Table of transverse speed of sound and maximum zone-centre phonon frequency without LO shift for crystals of space group Cm

Here we compare 12 crystals of space group Cm. We calculate their transverse speed of sound and maximum zone-centre phonon frequency without LO shift with PET-OMAD-S, using UPET.

| crystal | transverse speed of sound (km/s) | max. phonon at Γ, no LO shift (cm⁻¹) |
|---|---|---|
| Ga2In2SbAs3 | 2.17 | 245.4 |
| In5AsP4 | 2.48 | 332.1 |
| AlIn2As2N | 2.52 | 667.6 |
| AlInB4Sb6 | 2.58 | 562.9 |
| Si3Ge5Sn2 | 2.66 | 441.6 |
| Al2GaSbAs2 | 2.79 | 346.1 |
| Al2In3SbN4 | 2.85 | 672.5 |
| Si3Ge11 | 2.98 | 388.6 |
| NbWSi2Ge2 | 3.78 | 332.7 |
| Zr2SiGe3N8 | 3.82 | 881.7 |
| ScAl2InN4 | 3.85 | 698.9 |
| GaB4P5 | 5.45 | 756.7 |

We find the highest transverse speed of sound for GaB4P5, at 5.45 km/s, and the lowest transverse speed of sound for Ga2In2SbAs3, at 2.17 km/s. On the whole, the crystals with the higher maximum zone-centre phonon frequency without LO shift also have the higher transverse speed of sound. Compare AlIn2As2N and NbWSi2Ge2. The maximum zone-centre phonon frequency without LO shift of AlIn2As2N is higher, 667.6 cm⁻¹ against 332.7 cm⁻¹, but its transverse speed of sound is lower: 2.52 km/s against 3.78 km/s. Splitting the table, we find a mean transverse speed of sound of 2.49 km/s among the 4 crystals that contain arsenic and 3.50 km/s among the remaining ones.